Table 1 gives calculated values of maximum atomic spin moment and gap between filled and empty levels for 8 point defects in crystals that contain silicon. The calculations used r2SCAN and were run in VASP 6.6.1. All calculations start from structures that had been relaxed with PBE.

```
crystal  crystal structure                                      defect  max. spin moment of an atom (μB)  gap between filled and empty levels (eV)
HfSiO4                Cmmm                Si vacancy, cell of 23 atoms                             0.558                                     0.000
SiO2              P4_12_12                Si vacancy, cell of 23 atoms                             0.815                                     0.905
TiPtSi        half-Heusler                                      25% Mn                             3.886                                     0.000
SiSn3O8               C2/m  Sn vacancy (site 2 of 2), cell of 35 atoms                             0.555                                     0.000
SiSnC2                P3m1                                    16.7% Bi                             0.410                                     0.397
Si2Sn                 P3m1  Sn vacancy (site 2 of 2), cell of 23 atoms                             0.000                                     0.000
Si2GeN4                 Pm                   S-doped, cell of 28 atoms                             0.249                                     0.571
Si5GeN8                I-4  Si vacancy (site 1 of 2), cell of 27 atoms                             0.541                                     0.532
```

No systematic trend links the maximum atomic spin moment to the gap between filled and empty levels in this set.